## Density, mean nearest-neighbour distance, minimum optical phonon frequency and maximum zone-centre phonon frequency without LO shift across crystals that contain rhodium

Below you'll find 17 crystals that contain rhodium with their density, mean nearest-neighbour distance, minimum optical phonon frequency and maximum zone-centre phonon frequency without LO shift. These are calculated values. The method was PBEsol, run in VASP.

```json
[
  {"crystal": "Al5CoNi2Rh2", "structure": "C2/m", "density (g/cm³)": 7.0, "mean nearest-neighbour distance (Å)": 2.476, "min. optical phonon at Γ (cm⁻¹)": 129, "max. phonon at Γ, no LO shift (cm⁻¹)": 380.56},
  {"crystal": "TiAlCoRh", "structure": "P4mm", "density (g/cm³)": 7.6, "mean nearest-neighbour distance (Å)": 2.532, "min. optical phonon at Γ (cm⁻¹)": 163, "max. phonon at Γ, no LO shift (cm⁻¹)": 400.75},
  {"crystal": "Rh2O3", "structure": "R-3c", "density (g/cm³)": 8.1, "mean nearest-neighbour distance (Å)": 2.022, "min. optical phonon at Γ (cm⁻¹)": 201, "max. phonon at Γ, no LO shift (cm⁻¹)": 626.97},
  {"crystal": "YGaRh3", "structure": "cubic perovskite", "density (g/cm³)": 8.5, "mean nearest-neighbour distance (Å)": 2.441, "min. optical phonon at Γ (cm⁻¹)": -121, "max. phonon at Γ, no LO shift (cm⁻¹)": 414.89},
  {"crystal": "Al3NiPtRh", "structure": "P4mm", "density (g/cm³)": 9.3, "mean nearest-neighbour distance (Å)": 2.541, "min. optical phonon at Γ (cm⁻¹)": 83, "max. phonon at Γ, no LO shift (cm⁻¹)": 374.24},
  {"crystal": "AlCuRh2", "structure": "Pmm2", "density (g/cm³)": 9.4, "mean nearest-neighbour distance (Å)": 2.570, "min. optical phonon at Γ (cm⁻¹)": 111, "max. phonon at Γ, no LO shift (cm⁻¹)": 334.72},
  {"crystal": "FeNiPdRh", "structure": "Pmmm", "density (g/cm³)": 10.6, "mean nearest-neighbour distance (Å)": 2.580, "min. optical phonon at Γ (cm⁻¹)": 144, "max. phonon at Γ, no LO shift (cm⁻¹)": 246.82},
  {"crystal": "Al2PtRh", "structure": "P4/mmm", "density (g/cm³)": 10.6, "mean nearest-neighbour distance (Å)": 2.606, "min. optical phonon at Γ (cm⁻¹)": 105, "max. phonon at Γ, no LO shift (cm⁻¹)": 390.72},
  {"crystal": "NdRh3C", "structure": "Pm-3m", "density (g/cm³)": 10.9, "mean nearest-neighbour distance (Å)": 2.243, "min. optical phonon at Γ (cm⁻¹)": 49, "max. phonon at Γ, no LO shift (cm⁻¹)": 368.43},
  {"crystal": "Ti2PtRh", "structure": "P4/mmm", "density (g/cm³)": 11.0, "mean nearest-neighbour distance (Å)": 2.692, "min. optical phonon at Γ (cm⁻¹)": 113, "max. phonon at Γ, no LO shift (cm⁻¹)": 324.38},
  {"crystal": "NiRh2", "structure": "P-3m1", "density (g/cm³)": 11.6, "mean nearest-neighbour distance (Å)": 2.552, "min. optical phonon at Γ (cm⁻¹)": 117, "max. phonon at Γ, no LO shift (cm⁻¹)": 268.31},
  {"crystal": "TiRh7", "structure": "Fm-3m", "density (g/cm³)": 11.7, "mean nearest-neighbour distance (Å)": 2.679, "min. optical phonon at Γ (cm⁻¹)": 123, "max. phonon at Γ, no LO shift (cm⁻¹)": 266.82},
  {"crystal": "NiRh2Ru", "structure": "P3m1", "density (g/cm³)": 11.8, "mean nearest-neighbour distance (Å)": 2.548, "min. optical phonon at Γ (cm⁻¹)": 103, "max. phonon at Γ, no LO shift (cm⁻¹)": 278.19},
  {"crystal": "HfInRh2", "structure": "Heusler", "density (g/cm³)": 12.7, "mean nearest-neighbour distance (Å)": 2.771, "min. optical phonon at Γ (cm⁻¹)": 144, "max. phonon at Γ, no LO shift (cm⁻¹)": 181.82},
  {"crystal": "Cu2PtRh", "structure": "P4/mmm", "density (g/cm³)": 13.7, "mean nearest-neighbour distance (Å)": 2.551, "min. optical phonon at Γ (cm⁻¹)": 127, "max. phonon at Γ, no LO shift (cm⁻¹)": 242.20},
  {"crystal": "TaRh", "structure": "P4/nmm", "density (g/cm³)": 14.9, "mean nearest-neighbour distance (Å)": 2.611, "min. optical phonon at Γ (cm⁻¹)": 120, "max. phonon at Γ, no LO shift (cm⁻¹)": 197.49},
  {"crystal": "PtRh", "structure": "P4/nmm", "density (g/cm³)": 17.3, "mean nearest-neighbour distance (Å)": 2.673, "min. optical phonon at Γ (cm⁻¹)": 89, "max. phonon at Γ, no LO shift (cm⁻¹)": 240.24}
]
```

Crystals with a higher density mostly have a lower maximum zone-centre phonon frequency without LO shift. It is a tendency, not a strict rule. Against this, YGaRh3 has a higher density than Al5CoNi2Rh2 (8.5 g/cm³ against 7.0 g/cm³). Its maximum zone-centre phonon frequency without LO shift, 414.89 cm⁻¹, is higher than that of Al5CoNi2Rh2, 380.56 cm⁻¹. The maximum zone-centre phonon frequency without LO shift of Rh2O3 is the highest here, 626.97 cm⁻¹. The maximum zone-centre phonon frequency without LO shift of HfInRh2 is the lowest, 181.82 cm⁻¹.

In the phonon table, a negative frequency stands for an imaginary one. An imaginary frequency means that the structure is not stable in this form. One limit applies to the whole list. The calculations do not show whether the crystals can be made, and some are only on paper.